**Band gaps in a set of crystals of space group P3m1**

What follows is a table of band gaps for 7 crystals of space group P3m1, computed with PW91 in PySCF. Before these runs, all structures were relaxed with PBEsol. The column for mean atomic mass doesn't depend on the calculations at all, only on the formula. As a rule, PW91 underestimates band gaps compared with measurement.

```
crystal  band gap (eV)  mean atomic mass (u)
Si3SnC4            1.1                    31
Si3PbC4            0.5                    42
SiSnC2             0.9                    43
Si3Ge5             0.3                    56
Ga3AlN4            2.2                    37
Si3GeC4            2.1                    26
InAlSb2            0.4                    96
```

Of all entries, Ga3AlN4 shows the largest band gap, 2.2 eV, and Si3Ge5 the smallest, 0.3 eV. Mostly, the crystals with a higher mean atomic mass show a smaller band gap. Compare SiSnC2 with Si3PbC4: SiSnC2 has the higher mean atomic mass, 43 u against 42 u, while its band gap of 0.9 eV is larger than the 0.5 eV of Si3PbC4. The band gap goes down steadily along Si3GeC4 2.1 eV, Si3SnC4 1.1 eV, Si3PbC4 0.5 eV, as one element moves down its group.